Effective hole mass and energy above the bulk computed for a set of sheets that contain zirconium

The table lists effective hole mass and energy above the bulk for 14 sheets that contain zirconium, calculated with PBE+D3(BJ) in GPAW.

```
crystal              form  hole mass (mₑ)  energy above the bulk (J/m²)
ZrHf4Se10    single layer             0.2                          0.44
Zr2Se3S          2 layers             0.2                          0.45
ZrHfSe2S2        2 layers             0.2                          0.44
ZrHf2Se4S2       2 layers             0.2                          0.44
ZrHf2Ti2S10      2 layers             0.2                          0.46
ZrHf2TiS8        2 layers             0.2                          0.45
Zr2Se3S3     single layer             0.2                          0.41
ZrGeTe4          2 layers             0.2                          0.57
ZrHf2S6          2 layers             0.3                          0.41
ZrHfS4           3 layers             0.3                          0.42
ZrSnSe3S     single layer             0.3                          0.37
ZrSnS4       single layer             0.3                          0.35
ZrBrN        single layer             0.5                          0.25
ZrHfN2Cl2        2 layers             1.9                          0.29
```

There is a general tendency for a higher energy above the bulk to go with a smaller effective hole mass. The comparison of ZrHfS4 with Zr2Se3S3 runs against the tendency: the energy above the bulk of ZrHfS4 is higher (0.42 J/m² against 0.41 J/m²), whereas its effective hole mass is larger (0.3 mₑ against 0.2 mₑ). The highest energy above the bulk in the table belongs to ZrGeTe4 (0.57 J/m²), the lowest to ZrBrN (0.25 J/m²).